Films that contain copper: calculated surface energy, work function, mean nearest-neighbour distance and density of states near the Fermi level

In this example we computed the surface energy, work function, mean nearest-neighbour distance and density of states near the Fermi level of 15 films that contain copper. Every calculation used PBEsol and was run in VASP.

```
crystal        crystal structure    film  surface energy (J/m²)  work function (eV)  mean nearest-neighbour distance (Å)  DOS within 0.2 eV of the Fermi level (states/eV per atom)
CuAuSn2(001)                Pnnm   8.6 Å                   0.88               4.539                                2.663                                                      0.363
CuBi(11-20)            NiAs type   8.7 Å                   0.70               4.258                                2.621                                                      0.349
MnAlCdCu(110)               P4mm   6.0 Å                   1.48               4.433                                2.564                                                      0.731
TiAl2Cu(100)              Pmn2_1   6.2 Å                   1.73               4.452                                2.564                                                      0.686
Cu3Ge(100)                  Pmmn   4.2 Å                   1.17               4.799                                2.560                                                      0.402
GdAl3Cu(100)                I4mm   4.1 Å                   1.46               4.227                                2.556                                                      0.625
TiCu2(001)                  Cmcm   6.5 Å                   1.86               4.534                                2.548                                                      0.911
Ni2CuRu2(001)               C2/m   5.4 Å                   3.68               5.020                                2.479                                                      2.217
CuIr2(101)                I4/mcm   8.8 Å                   1.68               5.172                                2.472                                                      1.106
CoCu2(001)                I4/mmm  11.0 Å                   1.85               4.705                                2.452                                                      0.927
CsCoCuS2(100)              I-4m2   7.7 Å                   0.37               3.697                                2.450                                                      0.657
CuSe2(100)                  Pnnm  12.4 Å                   0.53               5.013                                2.385                                                      0.480
MgCuS2(100)                 C2/m  10.0 Å                   0.50               5.256                                2.353                                                      0.471
CuBiTeO(100)              P4/nmm   4.0 Å                   0.39               3.779                                2.263                                                      0.128
BaSrCuO3(010)               Imm2   6.0 Å                   0.97               3.263                                2.128                                                      0.360
```

When we sorted the crystals by surface energy, the density of states near the Fermi level mostly rose along with it: where the surface energy was higher, the density of states near the Fermi level was usually higher too. The trend breaks for BaSrCuO3(010) and CsCoCuS2(100). Although the surface energy of BaSrCuO3(010) is higher (0.97 J/m², compared with 0.37 J/m² for CsCoCuS2(100)), the density of states near the Fermi level of BaSrCuO3(010) is lower (0.360 states/eV per atom, compared with 0.657 states/eV per atom). Of all the crystals, Ni2CuRu2(001) had the highest density of states near the Fermi level (2.217 states/eV per atom), while CuBiTeO(100) had the lowest (0.128 states/eV per atom).